My calculations with r2SCAN in VASP 6.6.1 gave the ionisation energy, minimum direct gap and electron affinity of the 15 films that contain magnesium shown in the table. All structures were taken from an earlier relaxation with PBEsol.

<table>
<tr><th>crystal</th><th>crystal structure</th><th>film</th><th>ionisation energy (eV)</th><th>minimum direct gap (eV)</th><th>electron affinity (eV)</th></tr>
<tr><td>MgF2(110)</td><td>rutile</td><td>13.1 Å</td><td>9.386</td><td>6.9</td><td>2.537</td></tr>
<tr><td>Mg3Se2S(100)</td><td>I-4m2</td><td>4.1 Å</td><td>6.402</td><td>3.7</td><td>2.655</td></tr>
<tr><td>MgS(10-10)</td><td>P6_3mc</td><td>3.5 Å</td><td>6.386</td><td>4.2</td><td>2.237</td></tr>
<tr><td>MgCdTe2(110)</td><td>I-42d</td><td>11.4 Å</td><td>5.826</td><td>2.4</td><td>3.392</td></tr>
<tr><td>Mg3TeSeS(100)</td><td>Imm2</td><td>10.7 Å</td><td>5.734</td><td>2.6</td><td>3.087</td></tr>
<tr><td>MgO(001)</td><td>rock salt</td><td>12.6 Å</td><td>5.475</td><td>4.3</td><td>1.151</td></tr>
<tr><td>MgGeAs2(110)</td><td>I-42d</td><td>10.6 Å</td><td>5.437</td><td>1.1</td><td>4.330</td></tr>
<tr><td>MgSiAs2(110)</td><td>I-42d</td><td>8.4 Å</td><td>5.415</td><td>1.1</td><td>4.327</td></tr>
<tr><td>MgS2(11-20)</td><td>R-3m</td><td>9.8 Å</td><td>5.184</td><td>1.6</td><td>3.728</td></tr>
<tr><td>MgSiN2(11-20)</td><td>P3m1</td><td>6.2 Å</td><td>5.130</td><td>2.3</td><td>2.832</td></tr>
<tr><td>MgGeN2(11-20)</td><td>P3m1</td><td>9.6 Å</td><td>5.014</td><td>1.1</td><td>3.873</td></tr>
<tr><td>MgO2(11-20)</td><td>R-3m</td><td>7.9 Å</td><td>4.744</td><td>2.9</td><td>1.889</td></tr>
<tr><td>MgSnS2(001)</td><td>–</td><td>10 Å, Sn at the surface</td><td>4.513</td><td>0.9</td><td>3.578</td></tr>
<tr><td>Mg3Zn2O5(001)</td><td>Immm</td><td>7.5 Å</td><td>4.221</td><td>1.4</td><td>2.785</td></tr>
<tr><td>CaMg2Bi2(0001)</td><td>P-3m1</td><td>15.2 Å</td><td>3.896</td><td>1.2</td><td>2.688</td></tr>
</table>

Of all the crystals in the table, MgF2(110) has the largest minimum direct gap (6.9 eV) and MgSnS2(001) the smallest (0.9 eV). In general I found that a larger minimum direct gap goes together with a smaller electron affinity, but not in every case. An example that breaks the pattern is MgCdTe2(110) compared with CaMg2Bi2(0001). Its minimum direct gap (2.4 eV) is larger than that of CaMg2Bi2(0001) (1.2 eV), and still its electron affinity (3.392 eV) is larger than the 2.688 eV of CaMg2Bi2(0001).